For 8 films that contain molybdenum, the surface energy, density of states near the Fermi level and work function were calculated with PBEsol, using VASP, and are collected in the table below.

| crystal | crystal structure | film | surface energy (J/m²) | DOS within 0.2 eV of the Fermi level (states/eV per atom) | work function (eV) |
|---|---|---|---|---|---|
| TiMoN(110) | Imma | 5.9 Å | 2.870 | 0.802 | 3.52 |
| ReMo4(100) | C2/m | 12.7 Å | 3.313 | 0.835 | 4.16 |
| WMo5(100) | C2/m | 11.5 Å | 3.307 | 0.764 | 4.17 |
| NbWMoSi6(100) | Fmm2 | 6.8 Å | 2.402 | 0.782 | 4.18 |
| Mo2Si3Ge(010) | Amm2 | 6.8 Å | 2.274 | 0.624 | 4.26 |
| Nb2Mo3(110) | I4/mmm | 9.0 Å | 2.847 | 0.784 | 4.51 |
| MoN(10-10) | P6_3/mmc | 4.9 Å | 2.195 | 0.538 | 4.57 |
| TiMoSi4(001) | P2/c | 5.9 Å | 2.142 | 0.567 | 4.80 |

With 0.835 states/eV per atom, the density of states near the Fermi level of ReMo4(100) is the highest in the table. The density of states near the Fermi level of MoN(10-10), 0.538 states/eV per atom, is the lowest. There is a general trend in the table. When the density of states near the Fermi level is higher, the surface energy is in most cases higher as well. An exception can be seen in Nb2Mo3(110) and WMo5(100). With a density of states near the Fermi level of 0.784 states/eV per atom against 0.764 states/eV per atom, Nb2Mo3(110) has the higher density of states near the Fermi level, and still its surface energy is lower: 2.847 J/m² against 3.307 J/m² for WMo5(100).